Calculated maximum atomic spin moment, defect formation energy and maximum gap near the Fermi level for a set of point defects in crystals that contain bromine

Below are PBE values of maximum atomic spin moment, defect formation energy and maximum gap near the Fermi level for 18 point defects in crystals that contain bromine, obtained with GPAW 26.7.0.

| crystal | crystal structure | defect | max. spin moment of an atom (μB) | defect formation energy (eV) | max. gap near the Fermi level (eV) |
|---|---|---|---|---|---|
| LiCrAsBr | P3m1 | Cr vacancy, cell of 35 atoms | 2.897 | 0.9 | 0.2 |
| K2PtBr4 | P4/mmm | Pt-on-Br antisite, +2.4% biaxial strain in the (001) plane, cell of 28 atoms | 0.589 | 4.6 | 0.9 |
| CsRbTeBr6 | F-43m | Te vacancy, cell of 35 atoms | 0.508 | 3.8 | 1.1 |
| CsAlBr4 | Pnma | Br interstitial, cell of 25 atoms | 0.390 | 0.7 | 2.8 |
| BeBr2 | P3_121 | Br interstitial, cell of 28 atoms | 0.309 | 2.9 | 3.5 |
| CaMgAsBr | Pmm2 | Mg vacancy, cell of 31 atoms | 0.269 | 2.6 | 0.7 |
| CsAuBr3 | I4/mmm | Au vacancy (4-fold site), cell of 29 atoms | 0.233 | 1.1 | 1.2 |
| Bi4BrCl3O4 | Amm2 | Bi interstitial, cell of 25 atoms | 0.229 | 3.1 | 1.5 |
| LiBr | I4/mmm | H interstitial, +2% biaxial strain in the (001) plane, cell of 33 atoms | 0.206 | 2.5 | 1.9 |
| Na6BrCl5 | Cmmm | Na vacancy (site 3 of 4), cell of 23 atoms | 0.154 | 4.6 | 4.8 |
| CdBr2 | – | Cd vacancy, sheet, cell of 35 atoms | 0.139 | 1.8 | 3.2 |
| KInBr2 | P-3m1 | Br interstitial, cell of 37 atoms | 0.080 | 0.4 | 2.3 |
| CsBr | I4/mmm | Cs vacancy, −1.5% biaxial strain in the (001) plane, cell of 31 atoms | 0.080 | 0.9 | 4.4 |
| Cs2Rb2BrCl3 | Pmm2 | Cs vacancy (site 2 of 2), +0.8% biaxial strain in the (100) plane, cell of 31 atoms | 0.079 | 4.2 | 4.6 |
| CsKBr2 | R-3m | K vacancy, cell of 27 atoms | 0.071 | 4.7 | 4.3 |
| CsLiBr2 | P4/nmm | Br vacancy (6-fold site), cell of 31 atoms | 0.027 | 4.2 | 3.3 |
| NaLiBrCl | R3m | Br vacancy, cell of 27 atoms | 0.022 | 4.0 | 3.5 |
| K3BrCl2 | P-3m1 | Br vacancy, cell of 35 atoms | 0.007 | 4.1 | 3.7 |

Maximum atomic spin moment and maximum gap near the Fermi level tend to move in opposite directions across the table. Compared with the Br vacancy in CsLiBr2, the Na vacancy in Na6BrCl5 has a larger maximum atomic spin moment, 0.154 μB against 0.027 μB, but a larger maximum gap near the Fermi level, 4.8 eV against 3.3 eV.

The maximum atomic spin moment ranges from 0.007 μB for the Br vacancy in K3BrCl2 to 2.897 μB for the Cr vacancy in LiCrAsBr. The Br interstitial in KInBr2 and the Cs vacancy in Cs2Rb2BrCl3 have nearly the same maximum atomic spin moment (0.080 μB and 0.079 μB) but clearly different maximum gaps near the Fermi level (2.3 eV and 4.6 eV).

All defects are neutral. Their energies are for atom exchange with the pure elements.